Computed degree of spin polarisation near the Fermi level and maximum atomic spin moment of crystals that contain tellurium

The table lists the degree of spin polarisation near the Fermi level and maximum atomic spin moment of 12 crystals that contain tellurium, which we calculate with PBE in CP2K 2026.2. Before these calculations, we relax the crystal structures with rev-vdW-DF2.

```
crystal      structure  degree of spin polarisation (%)  max. spin moment of an atom (μB)
VSnTe3Se          P3m1                                3                             1.456
Mn3Te4            R-3m                               28                             3.717
MnPTe3            C2/m                               28                             4.037
Cr2PtTe4Se2       P3m1                               36                             3.272
VTe2          P6_3/mmc                               38                             1.236
Mn2P2Te3S3          Cm                               44                             4.410
V2TeSeS2          P3m1                               45                             1.076
HfVTe4            P2/m                               62                             2.010
FeTe2        CdI2 type                               69                             1.533
CrWTe4           P-6m2                               79                             2.828
Cr2TeI2O          Pmm2                               88                             3.819
Cr2TeBr2O         Pmm2                               90                             4.064
```

At 90 %, the degree of spin polarisation near the Fermi level of Cr2TeBr2O exceeds that of every other crystal here, and at 3 %, the degree of spin polarisation near the Fermi level of VSnTe3Se falls below all the rest. Sorting by the degree of spin polarisation near the Fermi level leaves the maximum atomic spin moment without any clear pattern. For the 4 crystals that contain chromium, the mean degree of spin polarisation near the Fermi level is 73 %, while the remaining crystals average 40 %.